The table contains 11 crystals that contain iridium. For each crystal it shows the volume per atom, density of states near the Fermi level and density, calculated with r2SCAN in GPAW.

```
crystal                volume per atom (Å³)  DOS within 0.2 eV of the Fermi level (states/eV per atom)  density (g/cm³)
Al3Cu2Ir (Cmmm)                        13.2                                                      0.229             8.42
IrWO5 (Amm2)                           12.9                                                      0.230             8.36
Al2Ir (P4/mmm)                         17.0                                                      0.270             8.02
Al3Cu3Ir2 (C2/m)                       13.2                                                      0.295            10.34
GaIr (Pnma)                            14.8                                                      0.464            14.65
InIrAs (half-Heusler)                  19.7                                                      0.496            10.75
CoCuAgIr (P3m1)                        13.7                                                      0.569            12.76
TaIr2 (P6_422)                         15.6                                                      0.890            20.02
NbCo2Ir (Heusler)                      13.7                                                      1.068            12.22
Rh2IrSn (I4/mmm)                       15.4                                                      1.144            13.97
IrPb (CsCl type)                       19.0                                                      1.247            17.44
```

Crystals with a higher density mostly have a higher density of states near the Fermi level as well. This is a tendency, not a strict rule. Compare GaIr and NbCo2Ir. GaIr has the higher density, 14.65 g/cm³ against 12.22 g/cm³. Its density of states near the Fermi level, however, is lower: 0.464 states/eV per atom against 1.068 states/eV per atom.